## Computed ionisation energy and band gap of films with (11-20) faces that contain tin

This memo covers 8 films with (11-20) faces that contain tin. For each one the table gives ionisation energy and band gap, as calculated with PBE in GPAW.

| crystal | crystal structure | film | ionisation energy (eV) | band gap (eV) |
|---|---|---|---|---|
| Rb2SnF6(11-20) | P-3m1 | 9.3 Å | 8.134 | 4.919 |
| SiGe4Sn(11-20) | P3m1 | 4.1 Å, H-capped | 4.978 | 1.767 |
| Si2Sn(11-20) | P-3m1 | 6.2 Å, H-capped | 4.864 | 1.481 |
| Ge2SnTe2Se(11-20) | P3m1 | 8.4 Å | 4.768 | 0.711 |
| SnPbTe2(11-20) | R-3m | 9.2 Å | 4.627 | 0.739 |
| Si2GeSn(11-20) | P3m1 | 10.3 Å, H-capped | 4.588 | 1.072 |
| MgSnTeC(11-20) | R3m | 7.8 Å | 4.549 | 0.208 |
| SnPbSeS(11-20) | R3m | 8.5 Å | 4.524 | 1.049 |

The largest band gap in the table belongs to Rb2SnF6(11-20), at 4.919 eV, and the smallest to MgSnTeC(11-20), at 0.208 eV. In most cases a higher ionisation energy goes along with a larger band gap.

The trend breaks for Ge2SnTe2Se(11-20) and Si2GeSn(11-20). With 4.768 eV against 4.588 eV, the ionisation energy of Ge2SnTe2Se(11-20) is higher, while its band gap of 0.711 eV is smaller than the 1.072 eV of Si2GeSn(11-20). Averaged over the 3 crystals that contain tellurium, the band gap is 0.553 eV. The others average 2.058 eV.